Results for crystals that contain sulfur: effective electron mass and volume per atom

For 10 crystals that contain sulfur, the effective electron mass and volume per atom were calculated with r2SCAN+rVV10, using the unnamed plane-wave code. The values are collected below. The mean atomic mass is not a calculated result. It follows directly from the formula.

```
crystal           electron mass (mₑ)  volume per atom (Å³)  mean atomic mass (u)
Sn4TeSeS2 (Pm)                  0.27                27.459                  93.2
LaBiS2O (P4/nmm)                0.24                22.706                  85.6
Ge4TeSe2S (Pm)                  0.29                24.368                  76.0
GaInSeS (P-6m2)                 0.17                25.374                  73.9
ZnSnS2 (P-6m2)                  0.77                27.238                  62.1
ScAgS2 (P3m1)                   0.88                20.592                  54.2
MgSnS2 (P4/nmm)                 0.59                25.966                  51.8
ZnBe3TeSe2S (Cm)                0.32                18.918                  51.3
ScInCS (P3m1)                   1.27                20.504                  51.0
AgBP2S6 (C2)                    0.80                20.676                  37.3
```

The largest effective electron mass in the set belongs to ScInCS at 1.27 mₑ, the smallest to GaInSeS at 0.17 mₑ. In most cases a crystal whose mean atomic mass is higher than another's has an effective electron mass that is smaller. This does not hold for Sn4TeSeS2 against GaInSeS. With 93.2 u its mean atomic mass is higher than the 73.9 u of GaInSeS, but its effective electron mass is larger: 0.27 mₑ compared with 0.17 mₑ. ZnSnS2 and ZnBe3TeSe2S also go against the trend. ZnSnS2 has the higher mean atomic mass (62.1 u against 51.3 u), yet its effective electron mass is larger (0.77 mₑ against 0.32 mₑ). Compare MgSnS2 and ScInCS. Their mean atomic masses nearly match (51.8 u against 51.0 u), while their effective electron masses are clearly apart (0.59 mₑ against 1.27 mₑ).